### Crystals that contain silver: calculated mean nearest-neighbour distance and density

The mean nearest-neighbour distance and density in this table belong to 10 crystals that contain silver and result from calculations with r2SCAN+SOC in the unnamed code. Note the difference in origin: the calculations give the other values, while the formula gives the mean atomic mass.

```
crystal      structure  mean nearest-neighbour distance (Å)  mean atomic mass (u)  density (g/cm³)
MgCuAgSiSe4        I-4                                2.393                    67              4.8
Na2Ag7P3          C2/m                                2.447                    74              4.2
Cu2Ag           P4/nmm                                2.491                    78              9.3
Zr4Ti4CuAg3       I4mm                                2.823                    79              7.0
Zr4Ti4CdAg3       I4mm                                2.856                    83              7.1
In2CuAgSe4         I-4                                2.502                    90              5.7
SrAg2Ge2        I4/mmm                                2.726                    90              6.9
AlAg5            P-62m                                2.839                    94              9.3
Nb3AgPtW3         Pmmm                                2.775                   142             14.1
HfAg            P4/nmm                                2.878                   143             12.3
```

HfAg has the largest mean nearest-neighbour distance in the table, 2.878 Å, and MgCuAgSiSe4 has the smallest, 2.393 Å. As the mean atomic mass rises, the mean nearest-neighbour distance tends to rise too. Nb3AgPtW3 and Zr4Ti4CdAg3 go against the tendency. The mean atomic mass of Nb3AgPtW3 is higher (142 u, compared with 83 u), and still its mean nearest-neighbour distance is smaller: 2.775 Å compared with 2.856 Å.